### Crystals of space group P-4m2 that contain oxygen, band gaps from calculation

The band gaps of 9 crystals of space group P-4m2 that contain oxygen were calculated with PBE0@PBE in GPAW and are tabulated below. Structural relaxation preceded the calculations and was done with PBE. Unlike the other quantities, the mean atomic mass is taken from the formula rather than calculated.

| crystal | band gap (eV) | mean atomic mass (u) |
|---|---|---|
| Zr3HfO8 | 6.9 | 48.3 |
| La5Y3H8O8 | 4.3 | 45.7 |
| HfGeO4 | 3.1 | 52.5 |
| LaNbO4 | 4.1 | 49.3 |
| LuNbO4 | 4.7 | 55.3 |
| Rb3K3Au2O2 | 2.3 | 80.0 |
| HfSnO4 | 3.9 | 60.2 |
| Rb3K3Ag2O2 | 2.2 | 62.1 |
| NbAlO4 | 4.9 | 30.6 |

A higher mean atomic mass tends to go with a smaller band gap. The tendency does not hold for LuNbO4 and LaNbO4: the mean atomic mass of LuNbO4 is higher (55.3 u against 49.3 u), while its band gap is larger (4.7 eV against 4.1 eV).